**Results for crystals of space group P3m1: density, minimum optical phonon frequency and basal-plane product of resistivity and mean free path**

Below are 8 crystals of space group P3m1 with their density, minimum optical phonon frequency and basal-plane product of resistivity and mean free path, each calculated with PBEsol using VASP.

| crystal | density (g/cm³) | min. optical phonon at Γ (cm⁻¹) | basal-plane product of resistivity and mean free path (×10⁻¹⁶ Ω m²) |
|---|---|---|---|
| NbCrSi | 6.539 | 69.0 | 10.247 |
| AuPdSnBi | 11.733 | 69.8 | 9.696 |
| Al2CuIr | 9.127 | 75.5 | 8.938 |
| Hf2TaC2N | 13.801 | 95.6 | 10.643 |
| Hf2NbCN2 | 11.997 | 107.4 | 7.999 |
| ZrWN | 11.650 | 136.5 | 13.719 |
| WMoSiB | 10.320 | 171.1 | 9.755 |
| TiNbSi | 5.580 | 190.6 | 10.039 |

The minimum optical phonon frequency spans from 69.0 cm⁻¹ for NbCrSi to 190.6 cm⁻¹ for TiNbSi. Sorting the crystals by minimum optical phonon frequency does not put them in any recognizable order of density. Crystals that contain silicon, 3 in this table, average 143.6 cm⁻¹ in minimum optical phonon frequency, while the others average 97.0 cm⁻¹. A similar minimum optical phonon frequency does not mean a similar density. For NbCrSi and AuPdSnBi the minimum optical phonon frequency is 69.0 cm⁻¹ and 69.8 cm⁻¹, but the density is 6.539 g/cm³ and 11.733 g/cm³. Keep in mind that such calculations say nothing about whether every one of these crystals can be made, and some are known only from theory.